## Band gap and lattice parameter a of crystals of space group P-62m that contain silver

We calculated the band gap and lattice parameter a of 8 crystals of space group P-62m that contain silver. The method was PBE. The calculations ran in GPAW. The column with the mean atomic mass needs no calculation. The formula determines it.

| crystal | mean atomic mass (u) | band gap (eV) | a (Å) |
|---|---|---|---|
| Tl5AgSe3 | 151.9 | 0.000 | 8.8069 |
| Cs5AgSe3 | 112.1 | 0.878 | 9.6319 |
| Cs5AgS3 | 96.5 | 0.922 | 9.2677 |
| GaAg2 | 95.2 | 0.000 | 7.8053 |
| Zr3Ag4Ge2 | 94.5 | 0.000 | 6.9299 |
| Rb5AgSe3 | 85.8 | 0.850 | 9.2910 |
| K5AgSe3 | 60.0 | 1.041 | 8.9476 |
| NaScAg2P2 | 57.6 | 0.000 | 6.7845 |

- Look at K5AgSe3 1.041 eV, Rb5AgSe3 0.850 eV, Cs5AgSe3 0.878 eV. Going down the group, the band gap neither rises nor falls throughout.
- The band gap and the lattice parameter a tend to rise together. There may be exceptions.
- Compare K5AgSe3 with Cs5AgSe3. K5AgSe3 has a band gap of 1.041 eV, Cs5AgSe3 one of 0.878 eV. Still, K5AgSe3 has a smaller lattice parameter a, with 8.9476 Å against 9.6319 Å.
- Split the table into two groups. The 4 crystals that contain selenium have a mean band gap of 0.692 eV. The rest have a mean of 0.231 eV.